Calculated density and formation energy of crystals of three elements

For 7 crystals of three elements, the density and formation energy were calculated in VASP with r2SCAN+D3(BJ), and the table collects the results. The mean atomic mass was not a calculated result but followed from the formula.

| crystal | structure | density (g/cm³) | formation energy (eV/atom) | mean atomic mass (u) |
|---|---|---|---|---|
| MgSnO2 | Pmm2 | 4.42 | -1.9616 | 43.8 |
| TaNbS4 | P1 | 5.73 | -1.2683 | 67.0 |
| Nb2PdS6 | C2/m | 4.66 | -1.0298 | 53.8 |
| Ti2Te3Se3 | Pm | 6.11 | -0.7664 | 89.4 |
| InGeTe3 | P-31m | 5.93 | -0.2666 | 114.0 |
| W2Te3Se | P2_1/m | 9.20 | -0.2267 | 138.2 |
| Si2GeC3 | P3m1 | 4.22 | -0.1332 | 27.5 |

Of all entries, the density was highest for W2Te3Se (9.20 g/cm³) and lowest for Si2GeC3 (4.22 g/cm³). As a tendency, crystals with a higher mean atomic mass also showed a higher density. One exception was InGeTe3: its mean atomic mass was higher than that of Ti2Te3Se3 (114.0 u against 89.4 u), yet its density was lower (5.93 g/cm³ against 6.11 g/cm³). For the crystals that contain tellurium, 3 in all, the mean density came to 7.08 g/cm³. The others averaged 4.76 g/cm³.